# Screening of point defects in crystals that contain sulfur: distance to the site's neighbours and substitution energy

The 17 point defects in crystals that contain sulfur considered here were each calculated with MACE-MPA-0, using MACE, and their distance to the site's neighbours and substitution energy are collected in the table.

| crystal | crystal structure | defect | mean distance to neighbours (Å) | substitution energy (eV) |
|---|---|---|---|---|
| MnZnS2 | Cm | Al-doped, cell of 32 atoms | 2.30 | -0.48 |
| Ag3AsS4 | Pmn2_1 | Br-doped, cell of 32 atoms | 2.81 | -0.45 |
| Bi2Sb2Te4SeS | – | Sn-doped, sheet, cell of 20 atoms | 3.11 | -0.25 |
| TaWS4 | – | Nb-doped, sheet, cell of 36 atoms | 2.47 | -0.01 |
| BiSbS3 | – | Sn-doped, sheet, cell of 20 atoms | 2.82 | 0.13 |
| GeS | – | Br-doped, sheet, cell of 32 atoms | 2.89 | 0.24 |
| ZnHgS2 | P3m1 | Ga-doped, cell of 36 atoms | 2.37 | 0.36 |
| CdZnS2 | P-4m2 | In-doped, −1.5% biaxial strain in the (001) plane, cell of 32 atoms | 2.51 | 0.49 |
| InS | – | Ge-doped, sheet, cell of 36 atoms | 2.44 | 0.87 |
| ZnGa2S4 | – | Cu-doped, sheet, cell of 28 atoms | 2.45 | 1.11 |
| Mg3ZnS4 | Pm-3m | Ag-doped, cell of 32 atoms | 2.73 | 1.14 |
| SiSeS | – | As-doped, sheet, cell of 36 atoms | 2.43 | 1.17 |
| CdCu2SiS4 | Pmn2_1 | As-doped, cell of 32 atoms | 2.42 | 1.23 |
| Pb4TeSe2S | Pmmm | P-doped, cell of 32 atoms | 2.96 | 1.70 |
| Ca2ZrHfS6 | R3 | As-doped, cell of 30 atoms | 2.85 | 2.15 |
| SiS2 | I-42d | Bi-doped, cell of 48 atoms | 2.64 | 2.29 |
| MgS | P6_3mc | Cu-doped, cell of 32 atoms | 2.38 | 2.91 |

Of all entries, Cu-doped MgS has the highest substitution energy and Al-doped MnZnS2 the lowest substitution energy, at 2.91 eV and -0.48 eV respectively. For the crystals listed, substitution energy and distance to the site's neighbours appear to be unrelated, at least in any clear way.

The defects considered carry no charge. Their energies are stated for atoms exchanged with the pure elements.